Overview of density, lattice parameter a and elastic constant C44 for crystals of the Cu3Au type

I've put the density, lattice parameter a and elastic constant C44 of 19 crystals of the Cu3Au type into the table below. The figures come from PET-OMAD-S calculations run in UPET. Just to be clear, the mean atomic masses are not computed results but are simply derived from the formulae.

\begin{tabular}{lrrrr}
\hline
crystal & density (g/cm³) & mean atomic mass (u) & a (Å) & C44 (GPa) \\
\hline
Mg3P & 2.311 & 26.0 & 4.21 & 20 \\
Li3Au & 5.895 & 54.4 & 3.94 & 20 \\
NiCu3 & 9.390 & 62.3 & 3.53 & 94 \\
ScGa3 & 6.375 & 63.5 & 4.05 & 37 \\
Cu3Sn & 9.285 & 77.3 & 3.81 & 37 \\
HfZn3 & 9.812 & 93.7 & 3.99 & 76 \\
ScIn3 & 7.350 & 97.4 & 4.45 & 28 \\
AgMo3 & 10.691 & 98.9 & 3.95 & 130 \\
TaRu3 & 14.072 & 121.0 & 3.85 & 164 \\
AuPd3 & 14.171 & 129.1 & 3.93 & 61 \\
HgPd3 & 13.786 & 130.0 & 3.97 & 64 \\
Ag3Bi & 11.282 & 133.1 & 4.28 & 25 \\
MgAu3 & 15.210 & 153.8 & 4.06 & 34 \\
AlAu3 & 15.605 & 154.5 & 4.04 & 9 \\
TiIr3 & 18.443 & 156.1 & 3.83 & 230 \\
CaTl3 & 10.049 & 163.3 & 4.76 & 20 \\
Pt3Ge & 18.263 & 164.5 & 3.91 & 71 \\
CaPb3 & 9.556 & 165.4 & 4.86 & 22 \\
BaBi3 & 9.796 & 191.1 & 5.06 & 27 \\
\hline
\end{tabular}

If you compare two crystals, the one with the larger lattice parameter a usually has the lower elastic constant C44. Take AgMo3 and Cu3Sn, which do not fit: the lattice parameter a of AgMo3 is larger (3.95 Å, against 3.81 Å for Cu3Sn), whilst its elastic constant C44 is higher (130 GPa, against 37 GPa). The lattice parameter a hardly differs between Li3Au (3.94 Å) and AgMo3 (3.95 Å), whereas the elastic constant C44 does: 20 GPa for Li3Au, 130 GPa for AgMo3. Of all the crystals here, TiIr3 has the highest elastic constant C44 (230 GPa) and AlAu3 the lowest (9 GPa).